Density and volume per atom across crystals that contain sulfur

Here are calculated density and volume per atom for 9 crystals that contain sulfur. The calculations were done with PBE in VASP 6.6.1. The mean atomic mass column comes from the chemical formula alone.

```
crystal           structure  density (g/cm³)  volume per atom (Å³)  mean atomic mass (u)
Na2S                     P1             1.82                  23.8                 26.01
MgS                P4_2/mbc             1.96                  23.9                 28.18
CsLiGe2S4            P4/mmm             3.35                  25.6                 51.67
LiWS3      cubic perovskite             6.20                  15.4                 57.39
Ge4S                   R-3m             4.14                  25.9                 64.52
In3PS3                 P6mm             4.92                  22.8                 67.37
CdS                  P6/mmm             3.56                  33.6                 72.23
BaS                    Ama2             4.18                  33.7                 84.70
PtWS3      cubic perovskite             7.87                  20.1                 95.02
```

Crystals with a higher density mostly have a higher mean atomic mass as well, though not in every case. LiWS3 does not fit the trend. Compared with CdS, its density is higher (6.20 g/cm³ against 3.56 g/cm³), while its mean atomic mass is lower (57.39 u against 72.23 u). Volume per atom: 33.6 Å³ for CdS, 15.4 Å³ for LiWS3. This is why CdS ends up less dense despite its heavier atoms. Density is mass per atom divided by volume per atom, and the volume ratio wins. The highest density in the table belongs to PtWS3 (7.87 g/cm³), the lowest to Na2S (1.82 g/cm³).